Here are defect formation energy and outward shift of the neighbours of 9 selenium vacancies. Every number comes from a MACE-MPA-0+D3(BJ) calculation in MACE.

```
crystal    crystal structure                                                                 defect  defect formation energy (eV)  mean outward shift of neighbours (Å)
W4TeSe7                 P3m1                             Se vacancy (site 2 of 7), cell of 35 atoms                           3.3                                −0.091
MoSeS                   P3m1                             Se vacancy (site 2 of 4), cell of 35 atoms                           2.6                                −0.019
WSeS                   P-6m2                                           Se vacancy, cell of 23 atoms                           2.6                                −0.105
Ga4Se3S                 P3m1                             Se vacancy (site 1 of 3), cell of 31 atoms                           2.9                                −0.190
Mo2TeSe2S               P3m1                             Se vacancy (site 2 of 2), cell of 23 atoms                           3.0                                −0.012
Sb2Se3                  Pnma                             Se vacancy (2-fold site), cell of 39 atoms                           0.8                                 0.066
Hf2Se3S                 P3m1                             Se vacancy (site 6 of 6), cell of 35 atoms                           3.1                                 0.263
Bi4Se3                  R-3m                             Se vacancy (6-fold site), cell of 27 atoms                           2.2                                −0.203
SiSe2                   Ibam  Se vacancy, +1.5% biaxial strain in the (100) plane, cell of 35 atoms                           2.6                                −0.076
```

Outward shift of the neighbours ranges from −0.203 Å for the Se vacancy in Bi4Se3 to 0.263 Å for the Se vacancy in Hf2Se3S. In this set, outward shift of the neighbours does not follow defect formation energy in any clear way. Defect energies are for neutral defects, with atoms exchanged with the pure elements.